Crystals of space group Cmcm that contain tin: formation energy and density

For each of 18 crystals of space group Cmcm that contain tin, the table gives formation energy and density. Values are results of MACE-MPA-0 calculations carried out with MACE.

| crystal | formation energy (eV/atom) | density (g/cm³) |
|---|---|---|
| CaSn | -0.6637 | 4.301 |
| BaSn | -0.7113 | 5.362 |
| Al2SnO5 | -2.6007 | 4.648 |
| Ti3Sn | -0.3079 | 6.073 |
| ZnSn2O5 | -1.6978 | 5.869 |
| Ni2AuSn | -0.1056 | 12.118 |
| Na2SnO3 | -1.7429 | 3.825 |
| ZrSn2 | -0.4200 | 7.880 |
| SnSbClO2 | -1.3885 | 5.531 |
| Sn2Pb3O7 | -1.4649 | 8.884 |
| BaZr2SnO6 | -2.9602 | 5.779 |
| LaSn4 | -0.4544 | 7.258 |
| Ni2CuSn | -0.1303 | 9.365 |
| MgSn2O5 | -2.0558 | 5.297 |
| Sn2PbSeS2 | -0.4573 | 6.073 |
| Sr3Sn2O7 | -2.4739 | 5.775 |
| YGeSn | -0.5587 | 6.452 |
| SrSn4 | -0.3264 | 6.367 |

At the upper end of the density range is Ni2AuSn with 12.118 g/cm³. At the lower end is Na2SnO3 with 3.825 g/cm³. In general, the formation energy is higher where the density is higher. The relation is a tendency, not a rule. A counterexample is BaZr2SnO6 against CaSn: its density is higher (5.779 g/cm³ against 4.301 g/cm³), but its formation energy of -2.9602 eV/atom is lower than the -0.6637 eV/atom of CaSn. BaSn (density 5.362 g/cm³) and MgSn2O5 (density 5.297 g/cm³) are nearly matched in density. Their formation energies, -0.7113 eV/atom and -2.0558 eV/atom, are not.